Each row is one of 8 crystals of space group P-43m that contain bismuth. The columns hold the density, lattice parameter a and shear modulus. We calculated them in the unnamed plane-wave code with PBEsol.

```
crystal      density (g/cm³)   a (Å)  shear modulus (GPa)
V4Fe4BiAs3             8.379  5.5463                75.28
V4Fe4BiSb3             8.726  5.7545                54.66
V4Fe4Bi3As             9.832  5.7557                22.54
V4Fe4Bi3Sb             9.891  5.8226                32.35
La4Pt4BiSb3           10.133  6.7900                33.68
La4Pt4Bi3Sb           10.811  6.8413                35.74
YSc3Pt4Bi4            11.125  6.5001                46.70
Y3ScPt4Bi4            11.128  6.6014                46.43
```

In most cases a higher density goes with a larger lattice parameter a. Compare YSc3Pt4Bi4 with La4Pt4BiSb3. The density is 11.125 g/cm³ for YSc3Pt4Bi4 and 10.133 g/cm³ for La4Pt4BiSb3. By the tendency, you would expect the opposite of what we find: the lattice parameter a of YSc3Pt4Bi4 is smaller, 6.5001 Å against 6.7900 Å. Among the crystals that contain platinum, 4 in all, the mean density is 10.799 g/cm³. Among the others it is 9.207 g/cm³.